# Elastic constant C33, formation energy and volume per atom across crystals that contain strontium

Here you will find 13 crystals that contain strontium, each with its elastic constant C33, formation energy and volume per atom as calculated in UPET at the PET-MAD-S 1.6+D3(BJ) level.

```
crystal       structure  C33 (GPa)  formation energy (eV/atom)  volume per atom (Å³)
Sr2CaF6           P-3m1        122                      -4.300                  15.2
BaSr3F8            R-3m        114                      -4.288                  16.9
SrLi2HfGe2        P-62m        119                      -0.572                  19.8
BaSrCa2N2Cl2        R3m        107                      -1.798                  21.6
SrCa2AsN         P4/mmm        137                      -1.267                  22.6
SrCa2SbN         P4/mmm        126                      -1.292                  24.1
SrSiAs2           I-42d         50                      -0.776                  24.9
Na4SrSe2F2       P4/mmm         12                      -1.986                  26.0
SrCaI2F2           R-3m         25                      -3.046                  27.4
SrPbI2F2           R-3m         25                      -2.469                  28.6
Na4SrTe2F2       P4/mmm          9                      -1.846                  29.7
K4SrSe2F2        P4/mmm         15                      -1.920                  34.6
Rb4SrSe2F2       P4/mmm         18                      -1.810                  42.7
```

The highest elastic constant C33 belongs to SrCa2AsN, and the lowest to Na4SrTe2F2. A higher elastic constant C33 tends to come with a smaller volume per atom in this table. SrCa2AsN does not fit this tendency. Its elastic constant C33 is higher than that of BaSr3F8 (137 GPa against 114 GPa), yet its volume per atom is larger (22.6 Å³ against 16.9 Å³). The 3 crystals that contain nitrogen have a mean elastic constant C33 of 123 GPa, the others one of 51 GPa. In the series Na4SrSe2F2 12 GPa, K4SrSe2F2 15 GPa, Rb4SrSe2F2 18 GPa, only one element changes, moving down its group, and the elastic constant C33 goes up at every step.